### A comparison of lattice parameter a and formation energy across crystals of space group Pmm2 that contain sulfur

The table below lists the lattice parameter a and formation energy of 7 crystals of space group Pmm2 that contain sulfur, all calculated with PBEsol in SIESTA.

```
crystal       a (Å)  formation energy (eV/atom)
MgCdHg2S4     4.166                       -0.69
InCuSeS       4.025                       -0.45
KNaNb2S6      4.612                       -1.05
CdHgTeS       4.394                       -0.33
Cd2Hg2Te2SeS  4.441                       -0.31
LaCoSO2       3.414                       -1.97
Ta2S5         4.643                       -0.73
```

I could not find a clear connection between the formation energy and the lattice parameter a in these results. The lattice parameter a ranges from 3.414 Å for LaCoSO2 up to 4.643 Å for Ta2S5.